**Table of computed transverse speed of sound, Grüneisen parameter and Young's modulus for crystals of space group P-43m**

This table gives calculated values of the transverse speed of sound, Grüneisen parameter and Young's modulus for 12 crystals of space group P-43m. The calculations used PET-OMAD-S and were carried out in UPET 0.3.1.

```
crystal      transverse speed of sound (km/s)  Grüneisen parameter at 300 K  Young's modulus (GPa)
Cu3AsSe4                                 1.79                          0.99                  50.75
In3BSb4                                  1.96                          0.80                  59.49
Be3HgTe4                                 2.07                          1.07                  67.82
Zn3CdSe4                                 2.13                          0.72                  65.28
In4SbN3                                  2.16                          0.76                  83.65
Zn4SeO3                                  2.18                          0.60                  76.48
Zn3BeSe4                                 2.55                          0.84                  85.85
Al3InAs4                                 2.74                          0.52                  81.98
Ga3AlAs4                                 2.76                          0.65                  93.30
Ga4As3P                                  2.77                          0.71                  97.45
Li4MgZn3As4                              3.01                          1.23                  94.39
ZnBe3Se4                                 3.06                          0.81                 108.98
```

- The values of the Young's modulus span the interval between 50.75 GPa, found for Cu3AsSe4, and 108.98 GPa, found for ZnBe3Se4.
- A higher Young's modulus is, for the most part, accompanied by a higher transverse speed of sound.
- One deviation concerns Be3HgTe4 and Zn3CdSe4. The Young's modulus is higher for Be3HgTe4, at 67.82 GPa against 65.28 GPa, but the transverse speed of sound of Be3HgTe4, 2.07 km/s, is lower than that of Zn3CdSe4, 2.13 km/s.